### Films that contain zinc compared by ionisation energy, surface energy, mean nearest-neighbour distance and electron affinity

The values of ionisation energy, surface energy, mean nearest-neighbour distance and electron affinity in this table are calculated, not measured. They come from LDA runs in VASP for 9 films that contain zinc.

| crystal | crystal structure | film | ionisation energy (eV) | surface energy (J/m²) | mean nearest-neighbour distance (Å) | electron affinity (eV) |
|---|---|---|---|---|---|---|
| Mg3Zn2O5(100) | C2/m | 8.6 Å | 4.369 | 2.90 | 1.963 | 4.3 |
| MgZnO2(11-20) | R-3m | 7.4 Å | 4.941 | 2.12 | 2.017 | 4.0 |
| ScZnAlO4(11-20) | R3m | 6.4 Å | 6.375 | 1.41 | 1.867 | 3.2 |
| ZnS(11-20) | R3m | 7.5 Å | 6.300 | 0.61 | 2.241 | 3.7 |
| Zn4SeS3(11-20) | P3m1 | 7.6 Å | 6.228 | 0.54 | 2.260 | 3.7 |
| Zn4CdSe5(100) | I-4m2 | 6.0 Å | 5.690 | 0.53 | 2.402 | 4.1 |
| ZnSe(110) | zinc blende | 11.8 Å | 5.813 | 0.52 | 2.381 | 4.1 |
| ZnCdSb3I(010) | Cc | 5.0 Å | 4.504 | 0.41 | 2.668 | 3.7 |
| HgZnTe2(11-20) | R3m | 8.8 Å | 5.220 | 0.30 | 2.620 | 4.1 |

ZnCdSb3I(010) has the largest mean nearest-neighbour distance in the table, at 2.668 Å. ScZnAlO4(11-20) has the smallest, at 1.867 Å. Sorting by mean nearest-neighbour distance roughly sorts by surface energy in the opposite direction. The match is not exact. Mg3Zn2O5(100) and ScZnAlO4(11-20) do not fit the tendency. The mean nearest-neighbour distance is 1.963 Å for Mg3Zn2O5(100) and 1.867 Å for ScZnAlO4(11-20). The surface energy is 2.90 J/m² for Mg3Zn2O5(100) and 1.41 J/m² for ScZnAlO4(11-20), so the surface energy of Mg3Zn2O5(100) is higher.